Below are the Fermi velocity, volume per atom, density of states near the Fermi level and formation energy of 9 crystals of two elements. They were calculated, not measured. The method was revPBE, and the program was ABINIT.

| crystal | structure | mean Fermi velocity (×10⁵ m/s) | volume per atom (Å³) | DOS within 0.2 eV of the Fermi level (states/eV per atom) | formation energy (eV/atom) |
|---|---|---|---|---|---|
| NbP | WC type | 3.08 | 16.21 | 0.27 | −0.992 |
| BeAl | WC type | 11.50 | 12.97 | 0.40 | 0.313 |
| BeAl | CsCl type | 13.86 | 12.46 | 0.34 | 0.278 |
| LuMg3 | Cu3Au type | 5.46 | 25.04 | 0.79 | −0.019 |
| CaSi2 | CdI2 type | 6.23 | 21.94 | 0.17 | −0.344 |
| CaSi2 | P6/mmm | 6.78 | 20.91 | 0.54 | −0.277 |
| AlRh | CsCl type | 5.42 | 13.71 | 0.29 | −1.072 |
| NbP | zinc blende | 2.85 | 22.08 | 1.12 | −0.085 |
| BeAl | R-3m | 12.91 | 13.06 | 0.28 | 0.236 |

Sorted by volume per atom, the table starts with BeAl (CsCl type) at 12.46 Å³. It ends with LuMg3 at 25.04 Å³. The volume per atom and the Fermi velocity tend to move in opposite directions. This holds for most entries. LuMg3 and NbP (WC type) go against this tendency. LuMg3 has the larger volume per atom, 25.04 Å³ against 16.21 Å³. Yet its Fermi velocity is higher, 5.46 ×10⁵ m/s against 3.08 ×10⁵ m/s. A further counterexample is CaSi2 (CdI2 type) compared with AlRh. The volume per atom of CaSi2 (CdI2 type) is 21.94 Å³. The volume per atom of AlRh is 13.71 Å³. Even so, the Fermi velocity of CaSi2 (CdI2 type) is higher: 6.23 ×10⁵ m/s for CaSi2 (CdI2 type) against 5.42 ×10⁵ m/s for AlRh. Split the table into the 4 crystals that contain aluminium and the others. The mean volume per atom is 13.05 Å³ in the first group. It is 21.24 Å³ in the second.